For 8 crystals of space group R-3m, the bulk modulus, formation energy and elastic constant C44 were calculated with PET-OMat-S using UPET, and the results are given below.

```
crystal     bulk modulus (GPa)  formation energy (eV/atom)  C44 (GPa)
Pb8Te4SeS3                  41                     -0.4668         35
CdFe6Si                     51                      0.0405         44
Y4MgScOs2                   78                     -0.0580         15
Zr5Al2C3                   130                     -0.7623         87
TiPbN2                     148                     -0.4266         58
Co4NiSi10                  168                     -0.4404         61
CoRuMo4                    203                      0.6176         29
TaNbC2                     300                     -0.5826        206
```

As a tendency, elastic constant C44 and formation energy move in opposite directions across these crystals. TiPbN2 has a higher elastic constant C44 than Pb8Te4SeS3 (58 GPa against 35 GPa), yet its formation energy is higher: -0.4266 eV/atom against -0.4668 eV/atom. Of all entries, TaNbC2 has the highest elastic constant C44, 206 GPa, and Y4MgScOs2 the lowest, 15 GPa.